Calculated values: maximum atomic spin moment and maximum gap near the Fermi level of point defects in crystals that contain indium

The table below lists maximum atomic spin moment and maximum gap near the Fermi level for 13 point defects in crystals that contain indium, calculated with LDA in VASP. Structures were not relaxed at this level but taken from an r2SCAN relaxation.

| crystal | crystal structure | defect | max. spin moment of an atom (μB) | max. gap near the Fermi level (eV) |
|---|---|---|---|---|
| In2Si2O7 | Fd-3m | As-doped, cell of 44 atoms | 0.18 | 0.8 |
| NbInO4 | P2/c | Cd-doped, cell of 24 atoms | 0.12 | 3.2 |
| YGaIn2N4 | Cm | Ga vacancy, cell of 31 atoms | 0.46 | 0.4 |
| Sc2AlInO6 | R3 | In vacancy, cell of 39 atoms | 0.45 | 3.6 |
| ScAl2InS6 | R3 | Hg-doped, cell of 40 atoms | 0.08 | 1.7 |
| GaInO3 | P6_3/mmc | Hg-doped, cell of 40 atoms | 0.19 | 0.8 |
| AlGa2InAs4 | P-4m2 | Ti-doped, cell of 32 atoms | 0.71 | 0.4 |
| TaInO4 | P2/c | Re-doped, cell of 24 atoms | 1.39 | 2.3 |
| ZnAlInO4 | Imma | Cd-doped, cell of 28 atoms | 0.13 | 1.7 |
| InAgGeSe4 | I-4 | In vacancy, cell of 34 atoms | 0.24 | 0.4 |
| ScInSi2O7 | C2 | Sc interstitial, cell of 34 atoms | 0.40 | 2.1 |
| InGaZnO4 | R3m | Na-doped, cell of 49 atoms | 0.14 | 1.5 |
| InBO3 | R-3c | B vacancy, cell of 39 atoms | 0.73 | 1.8 |

In this set, maximum gap near the Fermi level does not follow maximum atomic spin moment in any clear way. The largest maximum atomic spin moment in the table belongs to Re-doped TaInO4 (1.39 μB), the smallest to Hg-doped ScAl2InS6 (0.08 μB).